**Computed values: formation energy, density and mean nearest-neighbour distance of crystals of space group P4mm**

SIESTA was used with PW91 to calculate the formation energy, density and mean nearest-neighbour distance of 10 crystals of space group P4mm. The table gives the results. Expect slightly low densities from PW91. It usually gives volumes slightly larger than measured. Not every crystal here is known to be makeable. Some exist only on paper. Calculations like these cannot settle that.

| crystal | formation energy (eV/atom) | density (g/cm³) | mean nearest-neighbour distance (Å) |
|---|---|---|---|
| Ga4NiCu4Pd | -0.118 | 8.464 | 2.586 |
| Ga4NiCu4Ir | -0.078 | 9.659 | 2.575 |
| Ga4NiCu4Pt | -0.112 | 9.488 | 2.563 |
| TiTaNbCo9 | -0.198 | 10.046 | 2.538 |
| Mg2ZnCdO4 | -1.989 | 5.473 | 2.124 |
| BaSrTi2O6 | -3.403 | 5.456 | 2.092 |
| ZrTiPb2O6 | -2.489 | 7.631 | 2.065 |
| KTiO3 | -2.472 | 2.942 | 2.032 |
| WMoO6 | -2.075 | 5.401 | 1.830 |
| TaNbP2O10 | -2.567 | 4.799 | 1.625 |

Where the density is higher, the mean nearest-neighbour distance is mostly larger too. TiTaNbCo9 is an exception. Its density is higher than that of Ga4NiCu4Pd, 10.046 g/cm³ against 8.464 g/cm³. Yet its mean nearest-neighbour distance is smaller, 2.538 Å against 2.586 Å. Of the crystals listed, 6 contain oxygen. Their density averages 5.284 g/cm³, against 9.414 g/cm³ for the others.